This table reports calculated minimum direct gap and formation energy for 10 crystals that contain hafnium. The calculations were made with PBE in CP2K. Unlike the other columns, the mean atomic mass was not calculated but derived from the formula of each crystal.

```
crystal	minimum direct gap (eV)	mean atomic mass (u)	formation energy (eV/atom)
ScHfTiCuO6 (R3)	1.30	43.09	-2.85
MgHfO3 (R-3)	5.20	50.16	-3.20
Hf3Si3N8 (Imm2)	1.41	52.27	-1.13
KScHf2O6 (I-42m)	3.09	53.70	-3.17
SrHfTiPbO6 (I-4)	2.56	61.72	-2.87
Hf2SnO6 (P-3m1)	3.04	63.52	-2.75
Ba3ZrHf2O9 (P-3m1)	3.58	66.95	-3.39
CsYHf2O6 (P4/mmm)	3.35	67.48	-3.15
HfSnS4 (Imma)	0.20	70.91	-0.93
KHfAsCl2 (P-6m2)	1.02	72.68	-1.35
```

A larger minimum direct gap usually goes with a lower formation energy in this table. The tendency does not hold for MgHfO3 and Ba3ZrHf2O9. The minimum direct gap is 5.20 eV for MgHfO3 and 3.58 eV for Ba3ZrHf2O9, so it is larger for MgHfO3, whereas the formation energy of MgHfO3 (−3.20 eV/atom) is higher than that of Ba3ZrHf2O9 (−3.39 eV/atom). The minimum direct gap is largest for MgHfO3 and smallest for HfSnS4, with values of 5.20 eV and 0.20 eV. Crystals that contain oxygen, of which there are 7, average 3.16 eV in minimum direct gap, while the others average 0.88 eV.